# Minimum direct gap and mean nearest-neighbour distance for films that contain scandium: calculated values

The table below gives the minimum direct gap and mean nearest-neighbour distance of 16 films that contain scandium, as calculated with PBEsol in GPAW.

```
crystal           crystal structure    film  minimum direct gap (eV)  mean nearest-neighbour distance (Å)
Sc2O3(0001)                   P-3m1  11.1 Å                      4.0                               2.1016
Sc2Si2O7(110)                  C2/m   5.1 Å                      3.8                               1.7143
ScOF(010)                    P2_1/c   5.1 Å                      2.6                               1.9473
ScTaO4(100)                   I-4m2   5.9 Å                      2.4                               1.9300
CuScO2(11-20)              P6_3/mmc   4.8 Å                      2.0                               1.8797
Sc2GeS4(100)                  I-4m2   5.2 Å                      1.7                               2.4268
ScAlN2(110)                  P4/mmm  12.9 Å                      1.2                               2.0888
Sc2CS(11-20)                   P3m1   5.6 Å                      1.1                               2.1473
Sc5AlN6(10-10)                 P31m   5.4 Å                      1.0                               2.0137
YScInN3(110)                   I4mm   7.0 Å                      0.9                               2.2347
Sc2AlN3(001)                   Immm   9.2 Å                      0.9                               2.0511
ScAlAsP(100)                 Pmn2_1   6.1 Å                      0.9                               2.4128
ScInN2(001)                I4_1/amd   9.1 Å                      0.8                               2.2089
ScN(110)                  rock salt   9.5 Å                      0.7                               2.1084
Sc2GeTe2Se2(010)               Imm2   8.5 Å                      0.7                               2.6580
Sc2GeTe4(100)                 I-4m2   8.8 Å                      0.6                               2.7867
```

Of all crystals listed, Sc2O3(0001) has the largest minimum direct gap, at 4.0 eV, and Sc2GeTe4(100) the smallest, at 0.6 eV. A tendency can be seen for the minimum direct gap to be smaller where the mean nearest-neighbour distance is larger. This does not hold for Sc2GeS4(100) and Sc2AlN3(001). The mean nearest-neighbour distance of Sc2GeS4(100) is larger (2.4268 Å against 2.0511 Å), but its minimum direct gap is larger, at 1.7 eV against 0.9 eV.